The table lists 7 crystals of space group Imm2 with their product of resistivity and mean free path, Drude plasma energy and volume per atom, calculated with PBEsol in the unnamed code.

```
crystal    resistivity × mean free path (×10⁻¹⁶ Ω m²)  Drude plasma energy (eV)  volume per atom (Å³)
Ti2NbMoN2                                        12.8                       3.0                 12.51
Ti2RuMoN2                                        18.8                       3.1                 11.38
HfTaMoC3                                          9.4                       5.7                 11.03
ZrTiMoN3                                          9.3                       5.1                 10.30
WMoC2                                            19.7                       3.8                 10.22
WMoN2                                             6.0                       7.3                  9.98
TiTaSiC3                                         11.6                       5.3                  9.83
```

The volume per atom of Ti2NbMoN2, 12.51 Å³, is the largest volume per atom in the table. At the other end stands TiTaSiC3 with 9.83 Å³. Crystals with a larger volume per atom mostly have a lower Drude plasma energy. HfTaMoC3 and WMoC2 run against this. HfTaMoC3 has the larger volume per atom (11.03 Å³ against 10.22 Å³), but its Drude plasma energy, 5.7 eV, is higher than the 3.8 eV of WMoC2.